### Calculated lattice parameter c, mean nearest-neighbour distance and net spin moment per atom of crystals of the WC type

We calculated the lattice parameter c, mean nearest-neighbour distance and net spin moment per atom of 11 crystals of the WC type with PBE, using Quantum ESPRESSO, and the results are listed below.

```
crystal  c (Å)  mean nearest-neighbour distance (Å)  net moment per atom (μB)
NiAu     4.366                                 2.71                     0.198
CuRh     4.314                                 2.65                     0.204
NiPt     4.257                                 2.64                     0.544
CoPd     4.259                                 2.64                     1.143
CoRh     4.199                                 2.60                     1.276
ZnCo     4.178                                 2.57                     0.673
FeNi     4.126                                 2.51                     1.607
NiCu     4.163                                 2.51                     0.099
CoCu     4.250                                 2.49                     0.832
AlCo     3.799                                 2.47                     0.341
VC       2.670                                 2.11                     0.354
```

FeNi comes out on top in net spin moment per atom, at 1.607 μB, while NiCu sits at the bottom with 0.099 μB. Knowing the lattice parameter c of one of these crystals tells you little about its net spin moment per atom. Compare CoRh and NiCu. Their lattice parameter c is close (4.199 Å versus 4.163 Å), while their net spin moment per atom is not (1.276 μB versus 0.099 μB).